Here we look at 10 crystals that contain aluminium. Their formation energy and degree of spin polarisation near the Fermi level, as listed below, are results of calculations with PBEsol, performed in the unnamed code. Only the mean atomic mass is not a calculated quantity here, as it follows from the formula.

| crystal | formation energy (eV/atom) | degree of spin polarisation (%) | mean atomic mass (u) |
|---|---|---|---|
| MnAl2B6 (R-3m) | -0.131 | 81.64 | 19.31 |
| Sc2AlFeO6 (Fm-3m) | -2.441 | 95.33 | 26.87 |
| AlFe (CsCl type) | -0.351 | 73.09 | 41.41 |
| AlCo2Cu (C2/c) | -0.105 | 45.82 | 52.10 |
| TbAl4 (Imma) | -0.364 | 81.67 | 53.37 |
| AlFeBi2O6 (P4/mmm) | -1.607 | 58.44 | 59.68 |
| Al3CoCuPt (P4mm) | -0.594 | 5.11 | 66.42 |
| Al3CoAgPt (P4mm) | -0.541 | 0.92 | 73.80 |
| AlCoCuIr (I-4m2) | -0.191 | 40.12 | 85.42 |
| AlCoAgPt (F-43m) | -0.183 | 45.10 | 97.22 |

Among these crystals, the degree of spin polarisation near the Fermi level is highest for Sc2AlFeO6 and lowest for Al3CoAgPt, with values of 95.33 % and 0.92 % respectively. The table suggests an inverse connection between degree of spin polarisation near the Fermi level and mean atomic mass. Crystals with a higher degree of spin polarisation near the Fermi level usually show a lower mean atomic mass. The tendency does not hold for every pair. Compare TbAl4 and AlFe: TbAl4 has the higher degree of spin polarisation near the Fermi level (81.67 % against 73.09 %), while its mean atomic mass is higher (53.37 u against 41.41 u). If we separate the 3 crystals that contain platinum from the rest, we find an average degree of spin polarisation near the Fermi level of 17.04 % for this group and 68.02 % for the remaining crystals. Although MnAl2B6 and TbAl4 have almost equal degree of spin polarisation near the Fermi level, 81.64 % and 81.67 %, their values of mean atomic mass are clearly different, 19.31 u and 53.37 u.